## Density of states near the Fermi level and Fermi velocity in crystals that contain titanium

This table covers 10 crystals that contain titanium. Its columns give the density of states near the Fermi level and Fermi velocity. The numbers come from WC calculations run in Elk. The structures used here were not relaxed with the same method. They were relaxed beforehand with PBE. The average atomic mass is given for reference. It follows from the formula of each crystal.

```
crystal  structure  DOS within 0.2 eV of the Fermi level (states/eV per atom)  mean atomic mass (u)  mean Fermi velocity (×10⁵ m/s)
Ti2CN       P4/mmm                                                       0.32                 30.44                             5.9
TiNbSi2      P-6m2                                                       0.49                 49.24                             5.6
TiSi          Cmmm                                                       0.59                 37.98                             4.5
TiWSi2       P-6m2                                                       0.43                 71.97                             4.4
TiMoSi2      P-6m2                                                       0.47                 50.00                             4.0
TiCd        P4/nmm                                                       0.62                 80.14                             3.6
TiGe      P6_3/mmc                                                       0.31                 60.25                             3.1
TiPbN2        R-3m                                                       0.16                 70.77                             3.0
TiNbC2       P-6m2                                                       0.68                 41.20                             2.8
TiH2      fluorite                                                       0.58                 16.63                             1.9
```

Let us start with the Fermi velocity. Ti2CN has the highest Fermi velocity in the table, at 5.9 ×10⁵ m/s. TiH2 has the lowest, at 1.9 ×10⁵ m/s. The Fermi velocity and the density of states near the Fermi level do not follow each other in any clear way. Knowing one does not tell you the other in this table.